The table below lists the densities of states near the Fermi level of 7 crystals that contain boron, as they were calculated with rev-vdW-DF2 in Quantum ESPRESSO. The mean atomic mass listed in the table followed from the formula alone, not from the calculations.

```
crystal   structure  DOS within 0.2 eV of the Fermi level (states/eV per atom)  mean atomic mass (u)
InBSbN         Pmm2                                                       0.34                    65
NbBSe          R-3m                                                       0.25                    61
AlBSbN         Pmm2                                                       0.24                    43
AgAuB2C2      P-3m1                                                       0.23                    58
GaBSbN         Pmm2                                                       0.21                    54
InB4As5         R3m                                                       0.21                    53
AlBAsN         P3m1                                                       0.13                    32
```

Where the mean atomic mass was higher, the density of states near the Fermi level was mostly higher too. An exception was found in GaBSbN and AlBSbN. Although the mean atomic mass was higher for GaBSbN (54 u) than for AlBSbN (43 u), the density of states near the Fermi level of GaBSbN was lower: 0.21 states/eV per atom against 0.24 states/eV per atom. Splitting the table into the 3 crystals that contain antimony and the rest gave mean values of the density of states near the Fermi level of 0.26 states/eV per atom and 0.21 states/eV per atom, respectively. The series AlBSbN 0.24 states/eV per atom, GaBSbN 0.21 states/eV per atom, InBSbN 0.34 states/eV per atom, in which one element moved down its group, showed no steady trend in the density of states near the Fermi level. Of all the crystals listed, InBSbN had the highest density of states near the Fermi level and AlBAsN the lowest.